Crystals that contain niobium: Debye temperature and shear modulus

Listed below are 14 crystals that contain niobium, each with its Debye temperature and shear modulus, all calculated with PET-OMat-S as implemented in UPET 0.3.1.

| crystal | structure | elastic Debye temperature (K) | shear modulus (GPa) |
|---|---|---|---|
| Ta2Nb3CN4 | Amm2 | 645 | 201.39 |
| HfTaNb2N4 | Pmm2 | 563 | 161.40 |
| Ta3NbAl8 | P3m1 | 424 | 76.78 |
| Hf2TaNbC4 | C2/m | 568 | 183.80 |
| HfNb2WN4 | P2/m | 406 | 82.67 |
| ZrNbCN | I4_1md | 667 | 155.97 |
| TaNbRu2 | P4mm | 310 | 67.01 |
| TaNbCrMoC2 | P3m1 | 465 | 103.17 |
| TaNb4P5 | Amm2 | 528 | 118.77 |
| ZrTaNb4N6 | C2/m | 502 | 101.75 |
| NbVIr2O8 | Cmm2 | 505 | 93.13 |
| Ta3Nb3C2N4 | C2 | 561 | 157.20 |
| NbIn2Ni9 | P4/mmm | 411 | 76.84 |
| Ta3Nb2 | I4/mmm | 161 | 20.79 |

- The shear modulus is highest for Ta2Nb3CN4, at 201.39 GPa, and lowest for Ta3Nb2, at 20.79 GPa.
- The table shows a broad tendency for the Debye temperature to follow the shear modulus: where the shear modulus is higher, the Debye temperature is usually higher too.
- HfTaNb2N4 departs from this tendency. Its shear modulus is higher than that of ZrNbCN (161.40 GPa against 155.97 GPa), yet its Debye temperature is lower (563 K against 667 K).